The following table gives calculated values for the densities of 12 crystals of space group Cm that contain nitrogen. The calculations were carried out in VASP 6.6.1 with PBE. Unlike the other columns, the mean atomic mass does not come from the calculations but from the formula of each crystal.

| crystal | mean atomic mass (u) | density (g/cm³) |
|---|---|---|
| LiCNO | 12 | 1.8 |
| ScAl3Ga2N6 | 29 | 4.2 |
| Al3B5As4N4 | 31 | 3.6 |
| ScAl2Ga2N5 | 31 | 5.3 |
| ScGaN2 | 36 | 4.5 |
| ZrTi2Nb2N5 | 44 | 6.9 |
| Al3In5N8 | 48 | 5.8 |
| Ga3In3As2N4 | 63 | 6.0 |
| Zr3Hf2MoN6 | 68 | 9.7 |
| ZrHfTa2Nb2N6 | 75 | 11.2 |
| In5As4N | 89 | 5.6 |
| Tl3Se2SN | 117 | 7.1 |

Among these crystals, the density is highest for ZrHfTa2Nb2N6 and lowest for LiCNO, with values of 11.2 g/cm³ and 1.8 g/cm³ respectively. In most cases, a crystal whose density is higher also has a mean atomic mass that is higher. The trend does not hold for ZrTi2Nb2N5 and In5As4N. Although the density of ZrTi2Nb2N5 is higher (6.9 g/cm³ compared with 5.6 g/cm³), its mean atomic mass of 44 u is lower than the 89 u of In5As4N. The comparison of In5As4N and ZrTi2Nb2N5 shows that heavier atoms do not always mean a higher density. The volume per atom of In5As4N is 26.30 Å³, while that of ZrTi2Nb2N5 is 10.63 Å³. Dividing mass by volume per atom, we find that the extra room taken by the atoms of In5As4N gives it the lower density. One more exception can be observed. Here ZrHfTa2Nb2N6 shows a higher density than Tl3Se2SN, with 11.2 g/cm³ against 7.1 g/cm³, while the mean atomic mass of ZrHfTa2Nb2N6 (75 u) is lower than that of Tl3Se2SN (117 u). Tl3Se2SN is less dense than ZrHfTa2Nb2N6 even though its atoms are heavier. The reason is that they take up more room, with a volume per atom of 27.44 Å³ against 11.10 Å³. Density is the mean atomic mass divided by the volume per atom, so the larger volume more than offsets the heavier atoms. The 3 crystals that contain zirconium have a mean density of 9.3 g/cm³, while the others have a mean of 4.9 g/cm³.